### Computed Young's modulus and formation energy of crystals of three elements

The table below lists 16 crystals of three elements with their Young's modulus and formation energy. All of these values come from PBE calculations run in the unnamed plane-wave code.

| crystal | structure | Young's modulus (GPa) | formation energy (eV/atom) |
|---|---|---|---|
| YSc2N3 | Immm | 326.41 | −1.78 |
| Si2SnC3 | Cm | 317.08 | 0.21 |
| ScInN2 | C2 | 259.30 | −0.73 |
| TiVW2 | P2/m | 171.57 | −0.03 |
| ScNbO4 | C2/c | 129.89 | −3.04 |
| CoIrGe2 | P2_1 | 117.30 | −0.16 |
| Al5GaP6 | P31m | 116.57 | −0.60 |
| TaWS8 | P422 | 103.63 | −0.37 |
| Ga3AlAs4 | P-4m2 | 100.28 | −0.38 |
| HfTiS4 | P2_12_12 | 99.65 | −1.31 |
| ZnSiO3 | Ibam | 83.37 | −2.22 |
| In4AsP3 | I2_12_12_1 | 75.68 | −0.24 |
| GaInS3 | P6_3/mmc | 69.72 | −0.48 |
| ZnCd3S4 | Pmm2 | 54.42 | −0.69 |
| NbVS4 | Pmma | 42.29 | −0.69 |
| Na4LiBr5 | I4/mmm | 29.58 | −1.63 |

The Young's modulus spans from 29.58 GPa for Na4LiBr5 up to 326.41 GPa for YSc2N3. Sorting by formation energy tells you little about the Young's modulus. The two don't follow each other in any obvious way in this set. Averaged over the 3 crystals that contain scandium, the Young's modulus is 238.53 GPa. Over the remaining crystals it is 106.24 GPa.